All entries in the table below, the elastic constant C11, elastic constant C44, longitudinal speed of sound and maximum zone-centre phonon frequency without LO shift of 9 crystals that contain selenium, are results of calculations with PET-OMat-S performed in UPET 0.3.1.

```
crystal	structure	C11 (GPa)	C44 (GPa)	longitudinal speed of sound (km/s)	max. phonon at Γ, no LO shift (cm⁻¹)
LiCrSeS	R3m	128	20	4.9	304.3
MgAl4As4Se	R3m	115	26	5.5	378.8
Zn4BeSe5	I-4m2	105	40	4.5	493.0
Zn4Hg2SeS5	P3m1	86	18	4.0	321.6
Cd5TeSe2S2	I-4m2	72	22	3.6	251.3
SnPb4Se5	I4/mmm	72	12	3.1	138.4
Mg2TeSe	R3m	61	11	4.0	287.5
Mg4Te2SeS	P3m1	59	12	4.2	350.5
Sn2PbTe2Se	P3m1	58	17	2.7	136.7
```

In this set, no crystal exceeds Zn4BeSe5 in maximum zone-centre phonon frequency without LO shift (493.0 cm⁻¹), and none falls below Sn2PbTe2Se (136.7 cm⁻¹). As a rule, crystals with a higher longitudinal speed of sound also tend to have a higher maximum zone-centre phonon frequency without LO shift, though the tendency is not strict. One exception is LiCrSeS: its longitudinal speed of sound of 4.9 km/s is higher than that of Mg4Te2SeS (4.2 km/s), but its maximum zone-centre phonon frequency without LO shift, 304.3 cm⁻¹, is lower than the 350.5 cm⁻¹ of Mg4Te2SeS.